**Volume per atom, density and band gap across crystals of space group Fm-3m**

The volume per atom, density and band gap in this table come from OFR2 calculations in VASP and cover 10 crystals of space group Fm-3m.

| crystal | volume per atom (Å³) | density (g/cm³) | band gap (eV) |
|---|---|---|---|
| Sr2TaAlO6 | 11.777 | 6.76 | 3.69 |
| Ba2ScTaO6 | 13.817 | 7.17 | 3.20 |
| Sr2NbAlO6 | 11.742 | 5.53 | 3.09 |
| Ba2TiSnO6 | 13.287 | 6.71 | 3.07 |
| Ba2ZrTiO6 | 13.556 | 6.24 | 2.49 |
| Sr2VAlO6 | 10.895 | 5.32 | 1.31 |
| In3Au | 23.091 | 9.73 | 0.00 |
| CoPt7 | 14.738 | 20.06 | 0.00 |
| AlIr7 | 14.037 | 20.30 | 0.00 |
| SrYPb6 | 28.889 | 10.20 | 0.00 |

Sr2VAlO6 1.31 eV, Sr2NbAlO6 3.09 eV, Sr2TaAlO6 3.69 eV: replacing one element by heavier members of its group raises the band gap at every step. As a rule, the larger the volume per atom, the smaller the band gap, although the trend is not strict. Ba2ScTaO6 does not fit the trend. Compared with Sr2VAlO6, its volume per atom is larger (13.817 Å³ against 10.895 Å³), while its band gap is larger (3.20 eV against 1.31 eV). The 6 crystals that contain oxygen have a mean band gap of 2.81 eV. The others average 0.00 eV.